Entries: 12 crystals of space group Cm that contain antimony. Columns: density and mean nearest-neighbour distance, as calculated with PET-OMAD-S in UPET 0.3.1. The mean atomic mass is not a calculated result. It follows from the formula.

| crystal | density (g/cm³) | mean nearest-neighbour distance (Å) | mean atomic mass (u) |
|---|---|---|---|
| Sb4Te3Se3 | 6.366 | 2.873 | 111 |
| AlSb | 5.070 | 2.751 | 74 |
| Al2In3Sb5 | 5.175 | 2.734 | 101 |
| Al3GaSb4 | 4.567 | 2.655 | 80 |
| Al2Ga3Sb5 | 5.034 | 2.649 | 87 |
| Ga5In2Sb5As2 | 5.599 | 2.585 | 95 |
| Al4Sb3P | 3.923 | 2.524 | 63 |
| Ga4Sb3P | 5.351 | 2.507 | 84 |
| Al4SbAs3 | 3.874 | 2.480 | 57 |
| Ga2SbAs2P | 5.166 | 2.414 | 74 |
| Al4BSb2As3 | 4.167 | 2.408 | 59 |
| Ga4SbAsP2 | 4.921 | 2.401 | 67 |

As a rule, though not without exceptions, a crystal with a higher density also has a higher mean atomic mass. The comparison between Ga2SbAs2P and Al2Ga3Sb5 breaks the pattern. The density is 5.166 g/cm³ for Ga2SbAs2P and 5.034 g/cm³ for Al2Ga3Sb5, but the mean atomic mass of Ga2SbAs2P, 74 u, is lower than the 87 u found for Al2Ga3Sb5. The density is highest for Sb4Te3Se3 and lowest for Al4SbAs3, at 6.366 g/cm³ and 3.874 g/cm³. Al2In3Sb5 (density 5.175 g/cm³, mean atomic mass 101 u) and Ga2SbAs2P (density 5.166 g/cm³, mean atomic mass 74 u) match in density but not in mean atomic mass. The mean density is 4.544 g/cm³ among the 7 crystals that contain aluminium and 5.481 g/cm³ among the rest.